The mean nearest-neighbour distance and surface energy of films with (101) faces

For 14 films with (101) faces, the mean nearest-neighbour distance and surface energy were computed with PET-MAD-S 1.6 in UPET, and the results appear in the table.

```
crystal        crystal structure    film  mean nearest-neighbour distance (Å)  surface energy (J/m²)
SrCu2As2(101)             I4/mmm   7.7 Å                                2.534                   0.73
ZnPd(101)                 P4/mmm   8.9 Å                                2.585                   1.24
TiO2(101)                 rutile  12.5 Å                                1.871                   1.28
In2Ag(101)                I4/mcm   4.5 Å                                2.845                   0.61
TaMoN(101)                P4/nmm  11.4 Å                                2.134                   3.37
V5S4(101)                   I4/m  11.8 Å                                2.324                   1.59
MgF2(101)                 rutile  12.8 Å                                1.953                   0.91
Ta2Co(101)                I4/mcm   3.9 Å                                2.414                   2.93
Th2Cu(101)                I4/mcm   8.9 Å                                2.867                   1.30
CoNiSi4(101)              P4/mmm  12.3 Å                                2.287                   1.46
PtW(101)                  P4/mmm  11.4 Å                                2.680                   2.41
Nb8Au(101)                I4/mmm   6.4 Å                                2.673                   2.41
Zr2Ir(101)                I4/mcm  10.6 Å                                2.677                   1.91
PtPb4(101)                P4/nbm   8.9 Å                                2.804                   0.49
```

The mean nearest-neighbour distance ranged from 1.871 Å for TiO2(101) to 2.867 Å for Th2Cu(101). Knowing the mean nearest-neighbour distance of a crystal here said little about its surface energy.